This table collects the ionisation energy, electron affinity and minimum direct gap of 8 films that contain selenium. The values come from PBE calculations carried out in CP2K. All structures had been relaxed with PBEsol before these calculations.

```
crystal            crystal structure    film  ionisation energy (eV)  electron affinity (eV)  minimum direct gap (eV)
Hg5TeSe2S2(100)                 Imm2   8.7 Å                     5.1                    4.63                      0.5
Sc2GeTe2Se2(100)                Imm2  11.2 Å                     4.6                    4.18                      0.8
Cd2SnTeSe2(11-20)               P3m1   8.4 Å                     4.4                    4.04                      0.4
Pb3Te2Se(10-10)                P-3m1   7.7 Å                     4.6                    4.00                      0.7
Cd2TeSe(11-20)                  P3m1   8.9 Å                     5.4                    3.72                      1.6
Cd4HgSe4S(11-20)                 R3m   4.3 Å                     5.6                    3.69                      1.9
Pb3TeSeS(11-20)                 P3m1   4.3 Å                     4.8                    3.25                      1.6
Pb2SeS(11-20)                   R-3m   4.2 Å                     4.8                    3.11                      1.8
```

The minimum direct gap ranges from 0.4 eV for Cd2SnTeSe2(11-20) to 1.9 eV for Cd4HgSe4S(11-20). The electron affinity and the minimum direct gap broadly move in opposite directions across the table. Compare Hg5TeSe2S2(100) and Cd2SnTeSe2(11-20). The electron affinity is larger for Hg5TeSe2S2(100) (4.63 eV) than for Cd2SnTeSe2(11-20) (4.04 eV), while the minimum direct gap is larger for Hg5TeSe2S2(100) (0.5 eV) than for Cd2SnTeSe2(11-20) (0.4 eV). The 4 crystals that contain sulfur have a mean minimum direct gap of 1.4 eV, against 0.9 eV for the others.